Table of formation energy, volume per atom and band gap for crystals that contain oxygen

For 8 crystals that contain oxygen, this entry gives formation energy, volume per atom and band gap as obtained from PBEsol calculations in VASP 6.6.1.

```
crystal	structure	formation energy (eV/atom)	volume per atom (Å³)	band gap (eV)
La3YO6	Pm	-3.538	15.292	3.752
SrCaTiSnO6	P4mm	-2.742	12.534	1.712
Cu2GeO4	I4_1/amd	-1.017	10.954	0.000
CrO2	rutile	-2.000	9.301	0.000
CaHf4O8	R-3m	-3.200	14.714	0.000
Ba2TaOsO6	P4/mmm	-2.486	13.198	0.000
BaY2PtO5	Immm	-2.475	14.562	0.000
AlInO3	cubic perovskite	-1.955	9.949	0.000
```

La3YO6 shows the largest volume per atom in the table (15.292 Å³), while CrO2 shows the smallest (9.301 Å³). In most cases, a crystal whose volume per atom is larger has a lower formation energy. Against the trend, Cu2GeO4 combines a larger volume per atom than CrO2 (10.954 Å³ versus 9.301 Å³) with a higher formation energy (-1.017 eV/atom versus -2.000 eV/atom).